The following data cover 11 crystals that contain selenium. For each, the table gives the density and minimum optical phonon frequency, calculated with HSE06+D3 in VASP.

```
crystal    structure  density (g/cm³)  min. optical phonon at Γ (cm⁻¹)
Al2TeSe        P-6m2             3.80                             13.4
In2TeSe        P-6m2             5.46                             16.2
H2SeC4N       P2_1/c             2.30                             30.5
Ca2Al2Se5      P-3m1             3.75                             35.1
Mg2Al2Se5      P-3m1             3.96                             34.9
Ga2TeSe        P-6m2             5.16                             15.6
WSe2        P6_3/mmc             9.36                             20.8
MgSc2Se4        R-3m             3.68                             21.1
GaSe             R3m             4.93                             58.8
Al2Cd2Se5      P-3m1             5.07                             32.1
HfSe2      CdI2 type             7.29                            105.2
```

For these crystals the minimum optical phonon frequency and the density appear unrelated, at least in any way that is clear from the table. Averaged over the 3 crystals that contain tellurium, the minimum optical phonon frequency is 15.1 cm⁻¹, compared with 42.3 cm⁻¹ for the rest.